A computational survey of lattice parameter a and electronic permittivity in crystals of space group I-42m

Using VASP at the PBE level, we have calculated the lattice parameter a and electronic permittivity of 15 crystals of space group I-42m. The results are collected in the table below.

```
crystal	a (Å)	electronic relative permittivity
ZrHf2TiO8	5.05	5.5
Zr3TiO8	5.07	5.7
Na3NbO8	6.23	2.8
KLaTi2O6	5.53	6.7
TiSn3O8	5.02	5.8
ZrHf3O8	5.09	5.1
LaLuAl2O6	5.29	4.5
Cs3NbO8	7.52	2.8
K3NbO8	6.90	2.7
KNa2PS4	7.08	3.5
SrCaTi2O6	5.48	6.3
HfTi3O8	4.88	7.0
Rb3NbO8	7.18	2.7
ZrTi3O8	4.89	7.1
SrCaSn2O6	5.68	4.5
```

- A larger lattice parameter a is, for the most part, accompanied by a lower electronic permittivity.
- Comparing KLaTi2O6 with ZrHf2TiO8 illustrates a departure from the trend. With a lattice parameter a of 5.53 Å against 5.05 Å, KLaTi2O6 might be expected to follow the pattern, yet its electronic permittivity of 6.7 is higher than the 5.5 found for ZrHf2TiO8.
- The 4 crystals that contain niobium have a mean electronic permittivity of 2.8, compared with 5.6 for the remainder.